The density of states near the Fermi level, mean nearest-neighbour distance and formation energy reported here for 13 crystals that contain bismuth are calculated values. I obtained them with PBEsol, as implemented in the unnamed plane-wave code, and list them in the table. Unlike the other columns, the mean atomic mass is not a result of the calculations but is fixed by the formula. These calculations leave open whether each crystal can be made. Some of the structures exist only on paper.

| crystal | structure | mean atomic mass (u) | DOS within 0.2 eV of the Fermi level (states/eV per atom) | mean nearest-neighbour distance (Å) | formation energy (eV/atom) |
|---|---|---|---|---|---|
| InBi3N4 | I4/mmm | 99.72 | 0.10 | 2.4115 | 0.60 |
| Gd4BiSbO4 | P4/mmm | 102.37 | 0.15 | 2.4901 | -2.74 |
| La2BiO2 | I4/mmm | 103.76 | 0.16 | 2.6142 | -2.72 |
| GaGeBiSe4 | I-4m2 | 95.32 | 0.16 | 2.5956 | -0.21 |
| Cd2BiCl | R3m | 117.31 | 0.21 | 2.7929 | -0.18 |
| TaSn2BiO6 | P4/mmm | 72.33 | 0.24 | 2.2153 | -1.42 |
| K2NbBiO6 | Pmm2 | 47.61 | 0.25 | 2.1470 | -1.86 |
| Bi2I2NCl | P-4m2 | 120.20 | 0.29 | 2.9444 | 0.27 |
| AuBi4 | Ccce | 206.58 | 0.39 | 2.9355 | 0.01 |
| CuPd3Sn2Bi2 | Pmm2 | 129.77 | 0.46 | 2.6939 | -0.14 |
| BiFeO3 | R3m | 62.56 | 0.55 | 1.9862 | -1.20 |
| MgHgBi | half-Heusler | 144.62 | 0.60 | 3.0025 | -0.04 |
| HfZnBi | P4/mmm | 150.95 | 0.65 | 3.0261 | 0.01 |

In this set, the mean nearest-neighbour distance is largest for HfZnBi and smallest for BiFeO3, at 3.0261 Å and 1.9862 Å respectively. Crystals with a larger mean nearest-neighbour distance tend to have a higher mean atomic mass as well, although the trend is not strict. The trend breaks down for MgHgBi relative to AuBi4. Its mean nearest-neighbour distance is larger, at 3.0025 Å against 2.9355 Å, but its mean atomic mass is lower, at 144.62 u against 206.58 u. A similar mean nearest-neighbour distance does not imply a similar mean atomic mass here. The mean nearest-neighbour distance of Bi2I2NCl is 2.9444 Å and that of AuBi4 is 2.9355 Å, but their mean atomic masses are 120.20 u and 206.58 u.